**Niobium-doped crystals compared by change in volume per atom and substitution energy**

We calculated the change in volume per atom and substitution energy of 9 niobium-doped crystals with PET-OMat-S, using UPET, and collect the values below.

| crystal | crystal structure | defect | change in volume (%) | substitution energy (eV) |
|---|---|---|---|---|
| Cr2WP3 | P-6m2 | Nb-doped, cell of 24 atoms | 2.661 | -0.44 |
| WS3 | ReO3 type | Nb-doped, cell of 32 atoms | 1.007 | -1.31 |
| WMo3N4 | P-3m1 | Nb-doped, cell of 32 atoms | 0.552 | -1.06 |
| Re3N | Amm2 | Nb-doped, +3% biaxial strain in the (11-20) plane, cell of 32 atoms | 0.341 | 0.44 |
| TaSi2 | P6_422 | Nb-doped, cell of 27 atoms | 0.055 | -0.24 |
| Hf4TiN5 | I4/mmm | Nb-doped, cell of 50 atoms | -0.188 | 1.47 |
| ZrHf3O8 | Amm2 | Nb-doped, cell of 24 atoms | -0.788 | 3.87 |
| Zr3Ti2Si3 | P6_3/mcm | Nb-doped, cell of 32 atoms | -0.940 | 0.41 |
| ZrGa3 | I4/mmm | Nb-doped, cell of 36 atoms | -0.987 | 0.94 |

The substitution energy spans from -1.31 eV for Nb-doped WS3 to 3.87 eV for Nb-doped ZrHf3O8. The change in volume per atom and the substitution energy tend to move in opposite directions. Where the change in volume per atom is larger, the substitution energy is mostly lower. An exception appears between Nb-doped Hf4TiN5 (change in volume per atom -0.188 %, substitution energy 1.47 eV) and Nb-doped Zr3Ti2Si3 (change in volume per atom -0.940 %, substitution energy 0.41 eV). The change in volume per atom is larger for Nb-doped Hf4TiN5, but its substitution energy is higher. The 3 crystals that contain tungsten have a mean substitution energy of -0.94 eV, the others one of 1.15 eV. Each defect is neutral, and its energy assumes atoms are exchanged with the pure elements.